Calculated defect formation energy, outward shift of the neighbours and maximum shift of a host atom across point defects in crystals that contain arsenic

For 10 point defects in crystals that contain arsenic, the table gives the defect formation energy, outward shift of the neighbours and maximum shift of a host atom that the unnamed code yields at the r2SCAN level.

| crystal | crystal structure | defect | defect formation energy (eV) | mean outward shift of neighbours (Å) | max. shift of a host atom (Å) |
|---|---|---|---|---|---|
| Ga2AsP | Cm | As vacancy (site 1 of 2), cell of 31 atoms | 3.87 | −0.187 | 0.568 |
| Sc2AsPO8 | I-4m2 | P-on-As antisite, cell of 48 atoms | −4.12 | −0.137 | 0.148 |
| Sr2Au2AsP | P-6m2 | P-on-As antisite, cell of 24 atoms | −0.02 | −0.098 | 0.098 |
| Al3GaIn2As6 | C2/m | Al vacancy (site 2 of 2), cell of 35 atoms | 0.93 | −0.097 | 0.776 |
| ZnSnSbAs | R3m | As-on-Sn antisite, cell of 28 atoms | 0.81 | −0.089 | 0.096 |
| In2AsP | R3m | As-on-In antisite (next to 4 As), cell of 32 atoms | 2.06 | −0.012 | 0.016 |
| TaNb3AsP3 | Pmm2 | Ta-on-Nb antisite (next to 2 As and 4 P), cell of 32 atoms | 0.22 | −0.004 | 0.005 |
| LiAsSe2 | C2/m | Se-on-As antisite, cell of 32 atoms | 0.93 | 0.062 | 0.166 |
| In4SbAs2P | P3m1 | Sb-on-As antisite (site 1 of 2), cell of 32 atoms | 0.47 | 0.115 | 0.137 |
| Al6Sb3AsP2 | Pmm2 | Al-on-P antisite (site 2 of 2), cell of 24 atoms | 3.87 | 0.139 | 0.166 |

In this table, the outward shift of the neighbours and the defect formation energy show no clear relation.